Lattice parameter a and elastic constant C12 across crystals of space group Fm-3m that contain oxygen

This table covers 11 crystals of space group Fm-3m that contain oxygen and gives lattice parameter a and elastic constant C12 for each. The values come from PBE calculations run in the unnamed code.

```
crystal	a (Å)	C12 (GPa)
CaLaBi2O6	8.80	54
KLaZr2O6	8.32	78
KLaHf2O6	8.28	77
KHf2TiO6	8.22	64
KSn2BiO6	8.19	84
ZrTiPb2O6	8.14	104
CaLaTa2O6	8.10	99
Sr2MgReO6	7.96	84
Sr2HfFeO6	7.91	93
KLaTi2O6	7.86	106
KScTi2O6	7.74	101
```

Crystals with a higher elastic constant C12 tend to have a smaller lattice parameter a. ZrTiPb2O6 breaks the tendency. With 104 GPa, its elastic constant C12 is higher than the 93 GPa of Sr2HfFeO6. Its lattice parameter a of 8.14 Å is larger than the 7.91 Å of Sr2HfFeO6. Going down a group gives KLaTi2O6 106 GPa, KLaZr2O6 78 GPa, KLaHf2O6 77 GPa. The elastic constant C12 goes down every time.